## Calculated electron affinity, band gap and ionisation energy of films with (10-10) faces

This table covers 10 films with (10-10) faces. Their electron affinity, band gap and ionisation energy were calculated with HSE06@PBE using GPAW. The crystal structures had been relaxed with PBE before these calculations.

```
crystal            crystal structure                    film  electron affinity (eV)  band gap (eV)  ionisation energy (eV)
LiCl(10-10)                 wurtzite                  13.6 Å                     1.5            7.0                     8.5
Li4ICl3(10-10)                     –  14 Å, I at the surface                     2.0            4.3                     6.3
Mg6Te2SeS3(10-10)               P31m                  19.2 Å                     3.3            3.1                     6.4
SiGe3(10-10)                  P6_3mc         7.0 Å, H-capped                     3.3            1.7                     4.9
GaAs(10-10)                 wurtzite                   3.5 Å                     3.4            2.3                     5.7
GaP(10-10)                  wurtzite                  13.4 Å                     3.6            2.1                     5.7
MgS(10-10)                    P6_3mc                  10.5 Å                     3.7            1.4                     5.0
GaIn5P6(10-10)                  P31m                  18.7 Å                     3.9            1.6                     5.5
Ga5InAs3P3(10-10)               P31m                   6.0 Å                     4.3            1.6                     5.9
HgSe(10-10)                   P3_221                   8.7 Å                     4.4            1.8                     6.2
```

Crystals with a larger band gap tend to have a higher ionisation energy as well. Against the trend, GaAs(10-10) combines a larger band gap than HgSe(10-10) (2.3 eV versus 1.8 eV) with a lower ionisation energy (5.7 eV versus 6.2 eV).